### Elastic constant C11 and lattice parameter a of crystals with the Heusler structure that contain iron

We calculate the elastic constant C11 and lattice parameter a of 15 crystals with the Heusler structure that contain iron with MACE-MPA-0, using MACE 0.3.16, and collect the results in the table below.

```
crystal  C11 (GPa)   a (Å)
FeCo2Si     276.42  5.6152
HfFe2C      179.03  5.6575
ZrFe2C      121.60  5.6623
Al2FeCo     297.63  5.7052
VAlFe2      365.00  5.7258
V2CrFe      392.09  5.7850
FeNi2Ru     145.57  5.8261
FeNi2Rh     156.45  5.8351
AlFe2W      334.02  5.8357
AlFe2Mo     286.03  5.8610
TaAlFe2     398.38  5.9137
NbAlFe2     373.55  5.9254
V2FeMo      426.36  5.9624
FePd2Ir     120.00  6.2142
FeRu2Sn     273.54  6.2413
```

V2FeMo shows the highest elastic constant C11 in the table, at 426.36 GPa, while FePd2Ir has the lowest, at 120.00 GPa. We find no clear link between elastic constant C11 and lattice parameter a in these data. On average, the elastic constant C11 comes to 394.48 GPa for the 3 crystals that contain vanadium and to 246.85 GPa for the rest.